This memo reports the distance to the site's neighbours, substitution energy and change in volume per atom of 8 point defects in crystals that contain nickel. All values were calculated with PET-OMat-S using UPET.

\begin{tabular}{lrrrrr}
\hline
crystal & crystal structure & defect & mean distance to neighbours (Å) & substitution energy (eV) & change in volume (\%) \\
\hline
AlNi7 & Fm-3m & Cd-doped, cell of 32 atoms & 2.5760 & 2.43 & 1.922 \\
NiPt & P4/mmm & Au-doped, cell of 32 atoms & 2.6916 & 0.48 & 0.474 \\
NiSi2 & fluorite & Ag-doped, cell of 24 atoms & 2.5000 & 0.68 & 1.279 \\
NiPd2PtSi2 & P-4m2 & Al-doped, cell of 24 atoms & 2.6749 & 1.36 & 0.595 \\
FeNi3 & Cu3Au type & Ta-doped, cell of 32 atoms & 2.5730 & 0.21 & 2.169 \\
NiSi & P2\_13 & Ir-doped, cell of 32 atoms & 2.4859 & -0.33 & 1.325 \\
ScNi2 & cubic Laves & Fe-doped, cell of 24 atoms & 2.4099 & 0.50 & 0.396 \\
CoNiSi4 & R-3m & Mn-doped, cell of 24 atoms & 2.3198 & 1.10 & 0.899 \\
\hline
\end{tabular}

From these data, no systematic connection between substitution energy and distance to the site's neighbours can be identified. Only neutral defects are considered here. Atoms added or removed are exchanged with the pure elements.